### Computed density and mean nearest-neighbour distance of crystals that contain copper

I ran PBE calculations in VASP 6.6.1 for 15 crystals that contain copper, and the table gives their density and mean nearest-neighbour distance. I did not calculate the mean atomic mass. It comes directly from the chemical formula.

| crystal | density (g/cm³) | mean nearest-neighbour distance (Å) | mean atomic mass (u) |
|---|---|---|---|
| Cu3Pt (Fm-3m) | 12.279 | 2.57 | 96.4 |
| Cu3Ag3Au2Sn4 (P2/m) | 9.795 | 2.71 | 115.3 |
| CuAgBr2 (P-4m2) | 5.073 | 2.55 | 82.8 |
| AlCu2Ag3 (P2/m) | 8.568 | 2.72 | 79.6 |
| Cu4AgRh (Cm) | 9.601 | 2.58 | 77.5 |
| CeCu2Ge2 (I4/mmm) | 7.729 | 2.61 | 82.5 |
| MgCuAsBr (P4/mmm) | 5.004 | 2.64 | 60.7 |
| ZnCu2O3 (Pmmn) | 6.128 | 1.96 | 40.1 |
| Al5CuS8 (F-43m) | 3.007 | 2.32 | 32.5 |
| Li2CuS2 (I-4) | 2.793 | 2.35 | 28.3 |
| Mg2Cu5 (I4/mmm) | 6.187 | 2.60 | 52.3 |
| KNbCu2Se4 (Ama2) | 4.399 | 2.57 | 71.9 |
| MnCu7Sb4 (Amm2) | 8.127 | 2.63 | 82.2 |
| TiCu2Au (F-43m) | 10.530 | 2.67 | 93.0 |
| Al6CuPt (P4/mmm) | 5.751 | 2.75 | 52.6 |

Crystals with a higher density mostly have a higher mean atomic mass as well. The tendency does not hold for Cu4AgRh and CuAgBr2. With 9.601 g/cm³ against 5.073 g/cm³, Cu4AgRh has the higher density, but its mean atomic mass, 77.5 u, is lower than that of CuAgBr2, 82.8 u.

CuAgBr2 is the less dense of the two even though its atoms are heavier. They take up more room, 27.11 Å³ per atom against 13.40 Å³ for Cu4AgRh, and this is what decides it. In this set, Cu3Pt has the highest density and Li2CuS2 the lowest density, with values of 12.279 g/cm³ and 2.793 g/cm³.